## Density of states near the Fermi level, change in volume per atom and distance to the site's neighbours for point defects in crystals that contain niobium

I ran PBEsol calculations in Quantum ESPRESSO for 9 point defects in crystals that contain niobium, and the table gives the resulting density of states near the Fermi level, change in volume per atom and distance to the site's neighbours.

| crystal | crystal structure | defect | DOS within 0.4 eV of the Fermi level (states/eV per atom) | change in volume (%) | mean distance to neighbours (Å) |
|---|---|---|---|---|---|
| NbCrN | P4/nmm | W-doped, cell of 24 atoms | 0.402 | -0.57 | 2.142 |
| Nb2AsC | P6_3/mmc | 12.5% N | 0.371 | -0.22 | 2.205 |
| Ba2NbFeO6 | P4/mmm | 16.7% F | 0.290 | 1.85 | 2.055 |
| HfNb2 | P-3m1 | 25% Mn | 1.296 | -5.12 | 2.976 |
| TaNb4N5 | Amm2 | 20% Cl | 0.310 | 11.66 | 2.729 |
| TaNbCN | Pm | 12.5% O | 0.428 | -0.33 | 2.257 |
| Nb2PC | P6_3/mmc | 25% As | 0.340 | 1.36 | 2.667 |
| Hf2Nb2CN3 | Pm | 16.7% O, −0.75% biaxial strain in the (001) plane | 0.284 | 0.28 | 2.318 |
| NbCr2 | cubic Laves | Zr-doped, cell of 24 atoms | 1.063 | 1.00 | 2.904 |

The largest change in volume per atom in the table belongs to TaNb4N5 with 20% Cl (11.66 %), and the smallest to HfNb2 with 25% Mn (-5.12 %). Crystals with a higher density of states near the Fermi level tend to have a smaller change in volume per atom, although the trend is not strict. Compare TaNb4N5 with 20% Cl with Hf2Nb2CN3 with 16.7% O. The density of states near the Fermi level is 0.310 states/eV per atom for TaNb4N5 with 20% Cl and 0.284 states/eV per atom for Hf2Nb2CN3 with 16.7% O, so it is higher for TaNb4N5 with 20% Cl, yet the change in volume per atom of TaNb4N5 with 20% Cl, 11.66 %, is larger than the 0.28 % of Hf2Nb2CN3 with 16.7% O.